## Bulk modulus and longitudinal speed of sound for a set of crystals that contain tin

Using PET-OMat-S in UPET, we obtained the bulk modulus and longitudinal speed of sound of 20 crystals that contain tin. The table shows them.

\begin{tabular}{lrr}
\hline
crystal & bulk modulus (GPa) & longitudinal speed of sound (km/s) \\
\hline
GeSn4Te4S (R3m) & 28 & 2.7 \\
InCuSn2 (P-3m1) & 42 & 2.9 \\
SnPb3TeSe2S (Pmmm) & 46 & 3.2 \\
Ge2SnPbAs2P2 (Cm) & 47 & 3.4 \\
In2CdSnAs3P (Cm) & 50 & 4.0 \\
CdGeSn4Se3S3 (P2/m) & 52 & 3.9 \\
HfGe2Sn (P-4m2) & 53 & 3.2 \\
CeSn3 (Cu3Au type) & 59 & 3.5 \\
Ge2Sn5C3 (Imm2) & 75 & 4.6 \\
CoSnF6 (Fm-3m) & 77 & 5.7 \\
Au5Pd3Sn8 (P-3m1) & 77 & 3.1 \\
NiSnP2O8 (C2/m) & 84 & 6.1 \\
In2Ni3Sn2 (C2/m) & 92 & 4.2 \\
MgMn6Ge3Sn3 (P-6m2) & 94 & 4.7 \\
Zn3Pd3GeSn (Pm) & 101 & 3.7 \\
CoCuAgSn (Pmmm) & 116 & 4.1 \\
NiAgPdSn (Amm2) & 121 & 3.9 \\
LaRu3Sn2 (P6/mmm) & 133 & 4.7 \\
NiCuPdSn (Pmm2) & 140 & 4.4 \\
VMoSn2O8 (Imm2) & 195 & 7.1 \\
\hline
\end{tabular}

Crystals with a higher longitudinal speed of sound tend to have a higher bulk modulus. CoSnF6 and NiAgPdSn go against this trend. The longitudinal speed of sound of CoSnF6 is higher (5.7 km/s against 3.9 km/s). Yet its bulk modulus is lower: 77 GPa against 121 GPa.